## The minimum direct gap and effective electron mass of some crystals of space group Pmm2

Below are 10 crystals of space group Pmm2. Their minimum direct gap and effective electron mass come from calculations with SCAN in VASP. The structures used here come from an earlier relaxation with PBEsol. The mean atomic mass is not a calculated result. It follows from the formula.

| crystal | minimum direct gap (eV) | mean atomic mass (u) | electron mass (mₑ) |
|---|---|---|---|
| Ba3ZrTi2O9 | 2.99 | 50 | 0.81 |
| Sr2ZrHfO6 | 4.39 | 54 | 0.60 |
| AlGaInAs3 | 0.72 | 73 | 0.06 |
| Al5InAs4P2 | 1.67 | 51 | 0.31 |
| NaZn2TlF6 | 4.85 | 47 | 0.61 |
| ScInN2 | 1.84 | 47 | 0.29 |
| AlGaSbP | 0.60 | 62 | 0.16 |
| Sr2ZrSnO6 | 3.66 | 48 | 0.33 |
| Sr2HfTiO6 | 3.18 | 50 | 1.56 |
| Ba2ScTaO6 | 1.62 | 60 | 0.51 |

In most cases, a larger minimum direct gap goes with a lower mean atomic mass. There may be exceptions. The trend does not hold for Sr2ZrHfO6 and ScInN2. Sr2ZrHfO6 has a minimum direct gap of 4.39 eV and ScInN2 one of 1.84 eV. Still, the mean atomic mass of Sr2ZrHfO6 is higher: 54 u against 47 u. The 3 crystals that contain aluminium have a mean minimum direct gap of 1.00 eV. For the rest, the mean is 3.22 eV. The minimum direct gap is largest for NaZn2TlF6, at 4.85 eV. It is smallest for AlGaSbP, at 0.60 eV.